The band gap and density in this table belong to 10 crystals that contain boron and result from calculations with r2SCAN in VASP. The formula alone fixes the mean atomic mass, so this column does not come from the calculations.

| crystal | structure | mean atomic mass (u) | band gap (eV) | density (g/cm³) |
|---|---|---|---|---|
| BBi | NiAs type | 109.89 | 0.00 | 9.76 |
| InBAs2 | P-4m2 | 68.87 | 0.07 | 5.62 |
| Zr2B | P6/mmm | 64.42 | 0.00 | 6.52 |
| Fe2B | I4/mcm | 40.83 | 0.00 | 7.41 |
| TiB | zinc blende | 29.34 | 0.00 | 3.20 |
| BP | NiAs type | 20.89 | 0.00 | 3.37 |
| Al2BN3 | P3m1 | 17.80 | 3.66 | 3.30 |
| BN | Cmm2 | 12.41 | 4.84 | 3.50 |
| NaBH4 | P-42_1c | 6.31 | 6.82 | 1.19 |
| B5H9 | I4mm | 4.51 | 6.13 | 0.75 |

The band gap and the mean atomic mass mostly move in opposite directions: where the band gap is larger, the mean atomic mass is usually lower. The tendency breaks for InBAs2 and TiB. With 0.07 eV against 0.00 eV, the band gap of InBAs2 is larger, yet its mean atomic mass (68.87 u) is higher than that of TiB (29.34 u).